Calculated volume per atom and density of crystals of space group P4/mmm that contain nickel

For 13 crystals of space group P4/mmm that contain nickel, volume per atom and density were computed at the PBE level using VASP 6.6.1 and are summarized in the table. Mean atomic mass is determined by the formula and was not computed.

```
crystal,volume per atom (Å³),mean atomic mass (u),density (g/cm³)
Ni5Cu,11.05,60,8.9
Al6Co5Ni,11.73,43,6.1
NiCu5,11.78,63,8.8
Al3Co2Ni,11.80,43,6.0
Al5Co3Ni2,11.83,43,6.0
TiAl4Ni3,13.13,41,5.2
CoNi3Si8,13.19,38,4.8
Al5Ni2Pd3,13.59,57,7.0
Ti2Al5Ni3,13.76,41,4.9
Al6NiPd5,14.18,63,7.3
NiPt5,14.83,172,19.3
Ti3Al4Ni,15.29,39,4.2
KTiNi4,17.85,54,5.0
```

The highest density is found for NiPt5, the lowest density for Ti3Al4Ni. Crystals with a higher mean atomic mass tend to have a higher density. For KTiNi4 and Al6Co5Ni the trend does not hold: KTiNi4 has the higher mean atomic mass (54 u, 43 u for Al6Co5Ni), and its density of 5.0 g/cm³ is lower than the 6.1 g/cm³ of Al6Co5Ni. KTiNi4 is the less dense of the two even though its atoms are heavier. The reason is volume: its volume per atom is 17.85 Å³, compared with 11.73 Å³ for Al6Co5Ni, and density equals mean atomic mass divided by volume per atom. Mean density: 5.8 g/cm³ for the 8 crystals that contain aluminium, 9.4 g/cm³ for the rest.